# Ionisation energy and electron affinity in films with (110) faces

Using SIESTA and the LDA method, we computed the ionisation energy and electron affinity for 8 films with (110) faces, and the table gathers them in one place. Before these calculations, each structure was relaxed with another method, PBEsol.

```
crystal            crystal structure    film  ionisation energy (eV)  electron affinity (eV)
AlN(110)                   rock salt  11.5 Å                     4.8                    3.56
In2AsP(110)                    I-42d   6.3 Å                     5.1                    4.70
SiO2(110)                     rutile  14.8 Å                     8.2                    4.46
ScInN2(110)                   P4/mmm  11.4 Å                     4.0                    3.98
Cs2Ga2Br3Cl3(110)               Fmm2  15.0 Å                     5.6                    4.64
MgF2(110)                     rutile  16.4 Å                     9.0                    3.36
RuS2(110)                       Pa-3   7.9 Å                     5.0                    4.86
ZnGeP2(110)                    I-42d   5.8 Å                     5.4                    5.27
```

The largest electron affinity belongs to ZnGeP2(110) (5.27 eV), while MgF2(110) has the smallest (3.36 eV). The ionisation energy does not appear to follow the electron affinity in any clear way for this set of crystals.